**Calculated density of states near the Fermi level, mean nearest-neighbour distance and degree of spin polarisation near the Fermi level: crystals that contain lead**

The table lists density of states near the Fermi level, mean nearest-neighbour distance and degree of spin polarisation near the Fermi level for 9 crystals that contain lead, calculated with PBE in VASP.

| crystal | structure | DOS within 0.2 eV of the Fermi level (states/eV per atom) | mean nearest-neighbour distance (Å) | degree of spin polarisation (%) |
|---|---|---|---|---|
| YCoPb5 | P4/mmm | 0.63 | 3.0358 | 25.73 |
| TiCrPb2O6 | P4/mmm | 0.32 | 2.1100 | 100.00 |
| VPbSbN | P3m1 | 0.57 | 2.3306 | 21.33 |
| CaV2PbO6 | P4/mmm | 0.34 | 2.0688 | 10.65 |
| CrPbO3 | cubic perovskite | 0.59 | 2.1014 | 100.00 |
| SrDyPbSbO6 | F-43m | 0.66 | 2.2149 | 100.00 |
| NbFePb2O6 | Amm2 | 0.26 | 2.0398 | 59.55 |
| FePbO2 | P4/mmm | 0.57 | 2.1423 | 74.03 |
| NdSn2Pb | P4/mmm | 1.75 | 3.4110 | 69.69 |

Crystals with a larger mean nearest-neighbour distance mostly have a higher density of states near the Fermi level as well. Against the tendency: mean nearest-neighbour distance 2.3306 Å for VPbSbN and 2.1014 Å for CrPbO3, density of states near the Fermi level 0.57 states/eV per atom and 0.59 states/eV per atom. The density of states near the Fermi level of VPbSbN is thus lower despite its larger mean nearest-neighbour distance. The mean nearest-neighbour distance of NdSn2Pb, 3.4110 Å, is the largest in the table. That of NbFePb2O6, 2.0398 Å, is the smallest. Some of these crystals exist only on paper. The calculations do not show whether each can be made.